We calculated the band gap, lattice parameter b and lattice parameter a of 10 crystals of space group Pbam that contain oxygen with PBEsol, using VASP, and the results are collected in the table.

| crystal | band gap (eV) | b (Å) | a (Å) |
|---|---|---|---|
| Mg2SiO4 | 4.56 | 8.78 | 5.00 |
| Ta2O5 | 2.94 | 11.95 | 5.71 |
| BaTa2O6 | 2.86 | 10.42 | 6.09 |
| Ca2SnO4 | 2.85 | 9.68 | 5.74 |
| Zn2SiO4 | 2.30 | 9.37 | 4.93 |
| Ge2SnO4 | 1.40 | 9.00 | 7.21 |
| V2O5 | 1.16 | 11.68 | 5.15 |
| Pb3O4 | 0.90 | 9.93 | 6.77 |
| Cd2PbO4 | 0.00 | 9.98 | 5.69 |
| Cu2SnO4 | 0.00 | 9.93 | 4.98 |

If we set the lattice parameter b against the band gap, no clear pattern emerges for these crystals. The lattice parameter b spans from 8.78 Å for Mg2SiO4 up to 11.95 Å for Ta2O5. With PBEsol, the calculated band gaps tend to come out smaller than the measured values.